**On the density of states near the Fermi level, mean nearest-neighbour distance and density of elemental crystals**

Set out below are the density of states near the Fermi level, mean nearest-neighbour distance and density of 14 elemental crystals. Every value was calculated with CP2K 2026.2, using PBE+D3.

| crystal | structure | DOS within 0.2 eV of the Fermi level (states/eV per atom) | mean nearest-neighbour distance (Å) | density (g/cm³) |
|---|---|---|---|---|
| Bi | Pm-3m | 0.554 | 3.2623 | 10.0 |
| Cd | R-3m | 0.295 | 2.9953 | 8.0 |
| Zn | R-3m | 0.257 | 2.6155 | 7.3 |
| In | bcc | 0.479 | 3.2774 | 7.0 |
| Sn | R-3m | 0.542 | 3.0947 | 6.7 |
| La | bcc | 2.654 | 3.6297 | 6.3 |
| Ga | fcc | 0.410 | 2.9691 | 6.3 |
| As | R-3m | 0.432 | 2.7207 | 6.2 |
| Se | Pm-3m | 0.492 | 2.8152 | 5.9 |
| Se | Pbam | 0.479 | 2.6571 | 5.8 |
| Ga | Cmce | 0.212 | 2.4990 | 5.8 |
| Si | Pm-3m | 0.419 | 2.5152 | 2.9 |
| Mg | bcc | 0.371 | 3.1026 | 1.8 |
| Ca | bcc | 1.540 | 3.8583 | 1.5 |

The density is highest for Bi, with 10.0 g/cm³, and lowest for Ca, with 1.5 g/cm³. No evident connection between the mean nearest-neighbour distance and the density emerges from these values.